### Crystals of space group Cm that contain arsenic: band gaps

The band gaps given here for 10 crystals of space group Cm that contain arsenic are results of SCAN calculations carried out with GPAW 26.7.0. Relaxation of the crystal structures had been carried out with PBE in advance. Unlike the other values, the mean atomic mass is obtained from the formula alone.

```
crystal,mean atomic mass (u),band gap (eV)
Ga3AlAs4,66.98,0.7
Al2Ga3InAs6,68.96,0.5
In4SbAsP2,89.74,0.0
GaInAs2,83.60,0.0
Al2Ga4As3P3,54.21,1.3
Al4SbAsP2,45.82,1.1
Al5GaInAs6P,57.14,1.5
Al2Ga4SbAs2P3,58.12,0.9
Al3As2P,43.63,1.8
Ga4AsP3,55.84,1.6
```

A mean band gap of 1.2 eV is found for the 7 crystals that contain phosphorus, compared with 0.4 eV for the rest. Where the mean atomic mass is higher, the band gap is usually smaller. Al5GaInAs6P does not follow this tendency. Compared with Al4SbAsP2, it has the higher mean atomic mass (57.14 u against 45.82 u), but the larger band gap (1.5 eV against 1.1 eV).